Calculated densities of states near the Fermi level of crystals of space group P4/mmm

Calculations with AM05 in Elk were carried out for 9 crystals of space group P4/mmm. The table gives the resulting densities of states near the Fermi level. The crystal structures were relaxed beforehand with PBEsol. The column for mean atomic mass requires no calculation of the kind described above. It is determined by the formula.

```
crystal    DOS within 0.2 eV of the Fermi level (states/eV per atom)  mean atomic mass (u)
Al2NiCu                                                          0.2                  44.1
ZrHfN2                                                           0.3                  74.4
NiRuSi2                                                          0.3                  54.0
Ti2NbMoN4                                                        0.5                  42.6
NbW                                                              0.6                 138.4
Sc2ZnSi                                                          0.7                  45.8
Ta2PtW                                                           0.8                 185.2
WMo                                                              0.8                 139.9
Hf2NiIr                                                          0.8                 152.0
```

For the 3 entries that contain tungsten, the density of states near the Fermi level averages 0.7 states/eV per atom. The remaining entries average 0.5 states/eV per atom. In most cases, a crystal with a higher mean atomic mass also has a higher density of states near the Fermi level. ZrHfN2 and Sc2ZnSi run against this tendency. ZrHfN2 has the higher mean atomic mass of the two (74.4 u against 45.8 u), yet its density of states near the Fermi level is lower (0.3 states/eV per atom against 0.7 states/eV per atom).